Crystals that contain palladium: Young's modulus, maximum zone-centre phonon frequency without LO shift and density

Listed are 8 crystals that contain palladium with their Young's modulus, maximum zone-centre phonon frequency without LO shift and density, as calculated with EAM in LAMMPS 22 Jul 2025.

```
crystal     structure  Young's modulus (GPa)  max. phonon at Γ, no LO shift (cm⁻¹)  density (g/cm³)
Pd3Pt      Cu3Au type                 166.71                                 210.7            14.60
Pd5Pt            Pmmm                 157.65                                 211.9            13.73
CoNiPdPt         Cmmm                 149.26                                 258.7            13.49
Ni2Pd            Immm                 136.91                                 244.0             9.98
Ni2Pd           P-3m1                 142.56                                 259.0             9.93
CoCuPd          P-3m1                 128.91                                 273.6             9.87
Fe2Co3Pd3        Pmmm                 152.93                                 260.5             9.84
FeNiCuPd         Pmm2                 113.99                                 266.9             9.44
```

A higher Young's modulus generally goes with a lower maximum zone-centre phonon frequency without LO shift in this set. An exception: the Young's modulus of Fe2Co3Pd3 is higher than that of Ni2Pd (Immm) (152.93 GPa against 136.91 GPa), whereas its maximum zone-centre phonon frequency without LO shift is higher (260.5 cm⁻¹ against 244.0 cm⁻¹). Separating the 3 crystals that contain platinum gives a mean Young's modulus of 157.87 GPa for them and 135.06 GPa for the rest.